**Values of density and mean nearest-neighbour distance for crystals of space group R3m**

The table below lists the density and mean nearest-neighbour distance of 13 crystals of space group R3m, calculated with PET-OMAD-S in UPET 0.3.1. Values of the mean atomic mass come from the chemical formula alone and are not outputs of the calculations.

| crystal | density (g/cm³) | mean atomic mass (u) | mean nearest-neighbour distance (Å) |
|---|---|---|---|
| Li4GaIn3Se8 | 4.47 | 67.1 | 2.45 |
| TlBiTeSe | 8.29 | 155.0 | 3.05 |
| MgZn4O5 | 5.14 | 36.6 | 1.97 |
| PdPtTe2 | 10.42 | 139.2 | 2.62 |
| Ca4In4Sb3As | 4.97 | 88.3 | 2.93 |
| CaSnPN | 4.94 | 50.9 | 2.47 |
| Si9Sn5 | 4.05 | 60.5 | 2.45 |
| GaIn4Sb3As2 | 5.63 | 104.4 | 2.68 |
| AlGaIn2P4 | 4.10 | 56.3 | 2.42 |
| AlGa3Bi4 | 7.01 | 134.0 | 2.74 |
| Zn5Te4Se | 5.66 | 91.6 | 2.57 |
| InSbSe3 | 6.47 | 94.7 | 2.77 |
| NaIO3 | 3.95 | 39.6 | 2.00 |

Among these crystals, TlBiTeSe shows the largest mean nearest-neighbour distance (3.05 Å), while MgZn4O5 shows the smallest (1.97 Å). In most cases, a crystal with a higher mean atomic mass than another also has the larger mean nearest-neighbour distance of the two. The tendency does not hold for PdPtTe2 and Ca4In4Sb3As: PdPtTe2 has the higher mean atomic mass of the two, 139.2 u against 88.3 u, but its mean nearest-neighbour distance, 2.62 Å, is smaller than that of Ca4In4Sb3As, 2.93 Å.